Lattice parameter a and lattice thermal conductivity at 300 K for a set of crystals with the antifluorite structure

Calculations with PET-MAD-S 1.6+D3(BJ) in UPET 0.3.1 were carried out for 7 crystals with the antifluorite structure. The table gives the resulting lattice parameter a and lattice thermal conductivity at 300 K. The mean atomic mass is not a product of the calculations. It is fixed by the chemical formula.

```
crystal  mean atomic mass (u)  a (Å)  lattice thermal conductivity at 300 K (W/(m K))
Li2O                       10  4.528                                            33.57
Li2S                       15  5.628                                            17.63
Na2S                       26  6.446                                             9.22
K2O                        31  6.309                                             4.54
Na2Se                      42  6.706                                             5.88
Li2Te                      47  6.421                                            10.93
Rb2S                       68  7.694                                             3.47
```

In most cases, a crystal with a higher lattice thermal conductivity at 300 K has a smaller lattice parameter a. The tendency does not hold for Na2S and K2O. Although the lattice thermal conductivity at 300 K of Na2S is higher (9.22 W/(m K), compared with 4.54 W/(m K)), its lattice parameter a of 6.446 Å is larger than the 6.309 Å of K2O.